## Table of maximum zone-centre phonon frequency without LO shift and volume per atom for crystals that contain tungsten

Below are the maximum zone-centre phonon frequency without LO shift and volume per atom for 18 crystals that contain tungsten. All values come from PBEsol calculations that I ran in the unnamed code.

| crystal | structure | max. phonon at Γ, no LO shift (cm⁻¹) | volume per atom (Å³) |
|---|---|---|---|
| VWO4 | I-4m2 | 686.04 | 10.2 |
| WMo2N3 | C2/m | 632.35 | 9.8 |
| HfTaWC3 | Imm2 | 665.84 | 11.0 |
| MgW | Cmmm | 290.96 | 16.6 |
| W4Mo | R-3m | 238.29 | 15.6 |
| Li3W4O12 | Im-3m | 884.41 | 11.9 |
| WMo5N6 | C2/m | 633.18 | 9.8 |
| TiIrRuW | P4mm | 292.02 | 14.8 |
| CoW | WC type | 222.22 | 13.1 |
| W2N | I4_1/amd | 653.14 | 11.9 |
| NbW2Mo | Pmmm | 273.79 | 16.0 |
| NbW5 | Cmmm | 230.41 | 15.9 |
| Nb5WMo4 | P4/mmm | 260.90 | 16.3 |
| IrWO4 | Cmmm | 741.45 | 10.9 |
| Al5AgWMo | P4/mmm | 357.01 | 15.2 |
| Ti2TaNbW4 | P2/m | 271.39 | 16.1 |
| TaAlW | P-6m2 | 247.53 | 16.5 |
| TaWCN | P3m1 | 725.51 | 10.5 |

The data show an inverse link between volume per atom and maximum zone-centre phonon frequency without LO shift, although some crystals may not follow it. An example against the trend: MgW has a larger volume per atom than CoW, 16.6 Å³ compared with 13.1 Å³, and still a higher maximum zone-centre phonon frequency without LO shift, 290.96 cm⁻¹ compared with 222.22 cm⁻¹. Li3W4O12 and WMo2N3 do not follow the tendency either. With 11.9 Å³ against 9.8 Å³, Li3W4O12 has the larger volume per atom, but its maximum zone-centre phonon frequency without LO shift is higher, at 884.41 cm⁻¹ compared with 632.35 cm⁻¹ for WMo2N3. Averaged over the 4 crystals that contain nitrogen, the volume per atom is 10.5 Å³, against 14.3 Å³ for the rest. I cannot judge from these calculations whether each of these crystals can be made. Some exist only as calculated structures on paper.